Crystals that contain lead compared by elastic constants C12

For 15 crystals that contain lead we calculated the elastic constants C12 with PET-MAD-S 1.6, using UPET 0.3.1. The results are collected in the table below. Do not count the mean atomic mass among the computed results. It is fixed by the formula.

\begin{tabular}{lrrr}
\hline
crystal & structure & C12 (GPa) & mean atomic mass (u) \\
\hline
NaPb3 & Cu3Au type & 28.1 & 161.1 \\
Cd2SnPb2S5 & R3m & 50.4 & 91.8 \\
Ca2Ga3Pb3 & P-4m2 & 43.4 & 113.9 \\
CuPb4Se4S4 & R3m & 30.4 & 102.8 \\
Pb6As3P & R-3m & 35.9 & 149.9 \\
GePb2 & fluorite & 37.2 & 162.3 \\
Al3Pd4Pb & R3 & 91.7 & 89.2 \\
Pt5PbSb & P4/mmm & 147.5 & 186.3 \\
LiPbAs & P4\_2/mmc & 21.4 & 96.4 \\
LaIrPb3 & I4mm & 20.7 & 190.5 \\
CaPb3Se2S2 & P4/mmm & 19.1 & 110.5 \\
Ge4SnPb3 & P3m1 & 34.9 & 128.9 \\
CdPbTeSe & P3m1 & 29.5 & 131.5 \\
CdGePbSe4 & I-4 & 16.1 & 101.2 \\
HgPbTe2 & P3m1 & 22.5 & 165.7 \\
\hline
\end{tabular}

The elastic constant C12 and the mean atomic mass of these crystals do not follow each other in any clear way. These results do not establish that each crystal can be made. Some of them exist only as calculated structures.